**Crystals that contain aluminium: volume per atom and density**

The table below gives calculated volume per atom and density for 20 crystals that contain aluminium, obtained with PBE as implemented in the unnamed code. Mean atomic masses are included for reference and are derived from the formulae, not from the calculations.

```
crystal   structure  volume per atom (Å³)  density (g/cm³)  mean atomic mass (u)
AlBSb2        P-4m2                  24.0             4.87                 70.33
Al5Cu         P-3m1                  15.6             3.52                 33.08
Al2SiO       P4/mmm                  14.6             2.79                 24.51
ScAl3As4     P6/mmm                  24.7             3.58                 53.20
AlN          P4/mmm                  18.1             1.88                 20.49
Al4Cl         Im-3m                  24.2             1.97                 28.68
AlGa3P4       P-43m                  20.9             3.58                 45.01
ScAl3        P6/mmm                  20.0             2.61                 31.48
AlClF2     P6_3/mmc                  25.2             1.65                 25.11
Al4Cu          I4/m                  15.4             3.69                 34.29
AlIn3        I4/mmm                  25.0             6.17                 92.86
Al3B2N       P4/mmm                  12.8             2.52                 19.43
AlNi         P4/mmm                  12.1             5.87                 42.84
Al6W         P4/mmm                  17.0             4.84                 49.39
ZrAl3Si3      Pm-3m                  20.9             2.91                 36.63
Y5AlN6         Cmmm                  14.0             5.49                 46.30
Al6W           Amm2                  20.4             4.02                 49.39
AlH5            P-1                   7.2             1.22                  5.34
BeAl6         Pm-3m                  20.4             1.99                 24.41
NaAl2O3      P6/mmm                  20.3             1.71                 20.83
```

In most cases, the entries with a higher density are also those with a higher mean atomic mass. The trend does not hold for Al3B2N and AlClF2. Although Al3B2N has the higher density of the two (2.52 g/cm³ versus 1.65 g/cm³), its mean atomic mass of 19.43 u is lower than that of AlClF2 (25.11 u). The volume per atom of AlClF2 is 25.2 Å³, compared with 12.8 Å³ for Al3B2N. That difference outweighs the heavier atoms of AlClF2, which is why AlClF2 ends up the less dense of the two. AlIn3 has the highest density of all entries, at 6.17 g/cm³. At the other end is AlH5, with 1.22 g/cm³.